Calculations with r2SCAN in VASP were carried out for 8 crystals of space group P-6m2, and the resulting formation energy and mean nearest-neighbour distance are tabulated below.

| crystal | formation energy (eV/atom) | mean nearest-neighbour distance (Å) |
|---|---|---|
| Mg2PBr | −0.912 | 2.65 |
| Cd4As2Se | −0.251 | 2.58 |
| Al2SbAs | −0.103 | 2.70 |
| Ti2MoSiC2 | −0.732 | 2.21 |
| V4AsPC2 | −0.732 | 2.17 |
| ZnCd3O4 | −1.244 | 2.18 |
| ScTi7 | 0.030 | 2.89 |
| Na4SrSeC | −0.037 | 2.79 |

The mean nearest-neighbour distance mostly increases along with the formation energy. This does not hold for Ti2MoSiC2 and Mg2PBr. The formation energy of Ti2MoSiC2 is higher, −0.732 eV/atom against −0.912 eV/atom, while its mean nearest-neighbour distance is smaller, 2.21 Å against 2.65 Å. ScTi7 has the largest mean nearest-neighbour distance of the table, 2.89 Å, and V4AsPC2 the smallest, 2.17 Å.